## Density and mean nearest-neighbour distance of crystals of space group Cmmm

For 11 crystals of space group Cmmm, the density and mean nearest-neighbour distance were calculated with rigid-ion Morse using LAMMPS 22 Jul 2025, and the results are collected in the table below. The mean atomic mass needs no calculation, since it follows from the formula alone.

```
crystal,density (g/cm³),mean atomic mass (u),mean nearest-neighbour distance (Å)
Ba4SrZr5O15,6.0,53.32,2.264
Ba4CaZr5O15,5.8,51.42,2.258
Ba4MgZr5O15,5.8,50.79,2.255
Zn2SnO4,6.4,44.78,1.961
GeSnO4,6.6,42.56,1.914
Ti2Sn3O10,6.0,40.79,1.982
Ba2CaTi3O9,5.4,40.16,2.128
CoNi3O4,6.7,37.38,2.098
Zr2TiSiO8,4.8,32.20,1.896
Mg7ZnO8,4.0,22.72,2.108
TiSi3O8,4.1,21.68,1.833
```

There is a general tendency for the mean atomic mass to rise with the mean nearest-neighbour distance: a larger mean nearest-neighbour distance mostly goes with a higher mean atomic mass. Mg7ZnO8 and GeSnO4 go against this tendency. The mean nearest-neighbour distance is larger for Mg7ZnO8 (2.108 Å) than for GeSnO4 (1.914 Å), whereas the mean atomic mass of Mg7ZnO8, 22.72 u, is lower than that of GeSnO4, 42.56 u. At the top of the range for mean nearest-neighbour distance is Ba4SrZr5O15, with 2.264 Å. At the bottom is TiSi3O8, with 1.833 Å. Although the mean nearest-neighbour distance of CoNi3O4 (2.098 Å) is almost equal to that of Mg7ZnO8 (2.108 Å), their mean atomic masses differ clearly, at 37.38 u and 22.72 u. The series Ba4MgZr5O15 2.255 Å, Ba4CaZr5O15 2.258 Å, Ba4SrZr5O15 2.264 Å differs in one element only, taken successively down its group. Along it, the mean nearest-neighbour distance rises each time.